**Computed density, density of states near the Fermi level and Fermi velocity for crystals that contain magnesium**

For 13 crystals that contain magnesium, the table gives the density, density of states near the Fermi level and Fermi velocity obtained from r2SCAN calculations in the unnamed code.

| crystal | structure | density (g/cm³) | DOS within 0.2 eV of the Fermi level (states/eV per atom) | mean Fermi velocity (×10⁵ m/s) |
|---|---|---|---|---|
| MgAl | R-3m | 2.2 | 0.399 | 12.5 |
| SrMg3 | Fm-3m | 2.4 | 0.597 | 5.8 |
| LaMg3 | Fm-3m | 3.3 | 0.461 | 6.1 |
| Mg2Cd | antifluorite | 3.6 | 0.471 | 9.8 |
| MgZn | WC type | 4.1 | 0.281 | 11.3 |
| LuMg3 | Cu3Au type | 4.3 | 0.704 | 5.7 |
| Mg2ZnAg | Heusler | 5.2 | 0.257 | 13.3 |
| MgGa3 | Cu3Au type | 5.5 | 0.324 | 13.5 |
| MgNiSb | half-Heusler | 6.2 | 0.467 | 6.9 |
| MgZn2Cu | P4/mmm | 6.2 | 0.210 | 12.3 |
| Mg2ZnTl | F-43m | 6.2 | 0.412 | 12.8 |
| MgIn3 | I4/mmm | 6.3 | 0.386 | 13.1 |
| MgCo2Si | Heusler | 6.3 | 0.432 | 2.8 |

In general, a higher Fermi velocity goes with a lower density of states near the Fermi level in this table. With a Fermi velocity of 9.8 ×10⁵ m/s, Mg2Cd exceeds MgCo2Si (2.8 ×10⁵ m/s) in this respect, yet the density of states near the Fermi level of Mg2Cd, 0.471 states/eV per atom, is higher than that of MgCo2Si, 0.432 states/eV per atom.